The following table gives calculated values for 14 crystals that contain iridium: the density, mean nearest-neighbour distance and formation energy, obtained with PBE in VASP 6.6.1.

```
crystal     structure  density (g/cm³)  mean nearest-neighbour distance (Å)  formation energy (eV/atom)
K6CrIrF12        R-3m              3.3                                2.266                     -2.5262
VIrO4         P-42_1m              8.1                                1.904                     -1.5912
IrRuW2O10          Cm              7.3                                1.897                     -1.4928
Ba2Ir2N3F3       Fmm2              6.3                                2.237                     -1.2931
ZrHfIrP            Pm             11.3                                2.603                     -1.0784
Pt7IrSi8           Pm             12.2                                2.431                     -0.6882
IrRuSi2        Pmn2_1             10.5                                2.443                     -0.6525
IrRu3Si4           Pm              9.2                                2.446                     -0.6069
Hg2Ir2O7        Fd-3m             10.8                                2.043                     -0.5935
Ni3IrSi2        P-3m1             10.1                                2.381                     -0.5071
Nb6AuIr          Pm-3             11.2                                2.634                     -0.2804
Co2Ir            Immm             14.3                                2.539                      0.0348
CoNi2Cu4Ir         Pc             10.8                                2.522                      0.0447
Co9Rh2Ir        P-62m             10.7                                2.500                      0.0511
```

The density mostly follows the mean nearest-neighbour distance: crystals with a larger mean nearest-neighbour distance generally show a higher density. Compare IrRu3Si4 with Hg2Ir2O7: the mean nearest-neighbour distance is larger for IrRu3Si4 (2.446 Å) than for Hg2Ir2O7 (2.043 Å), while the density of IrRu3Si4 (9.2 g/cm³) is lower than that of Hg2Ir2O7 (10.8 g/cm³). This is an exception to the tendency.

The comparison of CoNi2Cu4Ir with Pt7IrSi8 shows the same kind of departure. Although CoNi2Cu4Ir has a larger mean nearest-neighbour distance than Pt7IrSi8 (2.522 Å versus 2.431 Å), its density is lower, 10.8 g/cm³ as opposed to 12.2 g/cm³. Of the crystals in the table, Nb6AuIr has the largest mean nearest-neighbour distance (2.634 Å) and IrRuW2O10 has the smallest mean nearest-neighbour distance (1.897 Å).